## Density, mean nearest-neighbour distance and formation energy for a set of crystals of four elements

Listed below are the density, mean nearest-neighbour distance and formation energy of 9 crystals of four elements. All values were obtained from r2SCAN calculations in the unnamed code.

\begin{tabular}{lrrr}
\hline
crystal & density (g/cm³) & mean nearest-neighbour distance (Å) & formation energy (eV/atom) \\
\hline
AlAgHg2S4 (I-42m) & 5.858 & 2.377 & -0.575 \\
Y2ScGaN4 (R3m) & 5.796 & 2.299 & -1.481 \\
Ni2AuPdSn2 (P4/nmm) & 10.954 & 2.659 & -0.150 \\
HfAlCN (R3m) & 8.948 & 2.177 & -0.991 \\
Y5Sc3In4N12 (I-4m2) & 6.302 & 2.307 & -1.291 \\
GaInSbP (R3m) & 5.103 & 2.533 & -0.311 \\
TiV2WO10 (Pmn2\_1) & 3.769 & 1.735 & -2.494 \\
Li2Ga4PtRh (R-3m) & 8.832 & 2.598 & -0.614 \\
HfSi2SnO8 (Imm2) & 6.613 & 1.805 & -2.682 \\
\hline
\end{tabular}

With 2.659 Å, the mean nearest-neighbour distance of Ni2AuPdSn2 is the largest in the set. With 1.735 Å, that of TiV2WO10 is the smallest. The mean nearest-neighbour distance tends to increase with the formation energy: crystals whose formation energy is higher mostly have a larger mean nearest-neighbour distance. Compared with Li2Ga4PtRh, AlAgHg2S4 has a higher formation energy (−0.575 eV/atom against −0.614 eV/atom) and nevertheless a smaller mean nearest-neighbour distance (2.377 Å against 2.598 Å).